# Mean nearest-neighbour distance and band gap for a set of crystals of space group Cmc2_1

Calculations with rev-vdW-DF2 in VASP 6.6.1 were carried out for 13 crystals of space group Cmc2_1, and the resulting mean nearest-neighbour distance and band gap are tabulated below.

| crystal | mean nearest-neighbour distance (Å) | band gap (eV) |
|---|---|---|
| CuGeO2 | 1.93 | 0.0 |
| SnTe | 2.95 | 0.2 |
| CdSnO2 | 2.14 | 0.3 |
| SnSe | 2.75 | 0.4 |
| SnS | 2.62 | 0.6 |
| GeSnS2 | 2.48 | 0.8 |
| Sn2SbS2Br3 | 2.71 | 0.8 |
| SnO | 2.16 | 1.3 |
| BrF3 | 1.88 | 2.0 |
| ClF3 | 1.71 | 2.6 |
| H2O | 1.01 | 5.3 |
| AlHO2 | 1.45 | 5.3 |
| HCl | 1.32 | 5.6 |

Crystals with a larger mean nearest-neighbour distance are generally found to have a smaller band gap, although the trend is not followed in every case. If Sn2SbS2Br3 is compared with CuGeO2, the tendency is seen to be reversed. The mean nearest-neighbour distance of Sn2SbS2Br3 (2.71 Å) is larger than that of CuGeO2 (1.93 Å), whereas its band gap (0.8 eV) is larger than that of CuGeO2 (0.0 eV). Of the crystals listed, HCl has the largest band gap (5.6 eV), while CuGeO2 has the smallest band gap (0.0 eV). If one element is taken down its group as in SnO 1.3 eV, SnS 0.6 eV, SnSe 0.4 eV, SnTe 0.2 eV, each step is accompanied by a fall in band gap.